## Results for crystals of space group F-43m: calculated density and mean nearest-neighbour distance

Listed below are the density and mean nearest-neighbour distance of 16 crystals of space group F-43m, as obtained from calculations at the SevenNet-l3i5 level with SevenNet. The mean atomic mass is determined by the formula of each crystal and is therefore independent of the calculations. Calculations of this type leave open whether all of these crystals can be made. Several of them exist only on paper.

| crystal | density (g/cm³) | mean nearest-neighbour distance (Å) | mean atomic mass (u) |
|---|---|---|---|
| ZrNi4Ag | 9.007 | 2.5496 | 72.3 |
| Mn2RuGe | 9.147 | 2.5570 | 70.9 |
| CsRbHfCl6 | 3.396 | 2.7510 | 67.7 |
| ZrNi5 | 8.506 | 2.4910 | 64.1 |
| Li2InPd | 5.904 | 2.7795 | 58.8 |
| BaSrPrSbO6 | 5.973 | 2.2496 | 58.4 |
| CsRbZrCl6 | 2.889 | 2.7756 | 58.0 |
| CsRbTiCl6 | 2.808 | 2.6606 | 53.2 |
| Li2GaRh | 5.712 | 2.6016 | 46.6 |
| Ga8AsN7 | 5.867 | 2.0046 | 45.7 |
| V4GaS8 | 3.823 | 2.3060 | 40.8 |
| Al2AsP | 3.014 | 2.4078 | 40.0 |
| SrLiZrNbO6 | 4.521 | 2.1916 | 37.5 |
| ZnSO4 | 2.220 | 1.5474 | 26.9 |
| CaSO4 | 1.467 | 1.6024 | 22.7 |
| Li5V4O8 | 3.861 | 2.0209 | 21.6 |

Crystals with a larger mean nearest-neighbour distance tend to have a higher mean atomic mass as well, although the trend is not without exceptions. One departure from the trend concerns CsRbZrCl6 and ZrNi4Ag. With 2.7756 Å against 2.5496 Å, CsRbZrCl6 has the larger mean nearest-neighbour distance, but its mean atomic mass (58.0 u) is lower than that of ZrNi4Ag (72.3 u). In the sequence CsRbTiCl6 2.6606 Å, CsRbZrCl6 2.7756 Å, CsRbHfCl6 2.7510 Å, only one element changes, descending one group of the periodic table, and the mean nearest-neighbour distance rises at some steps and falls at others.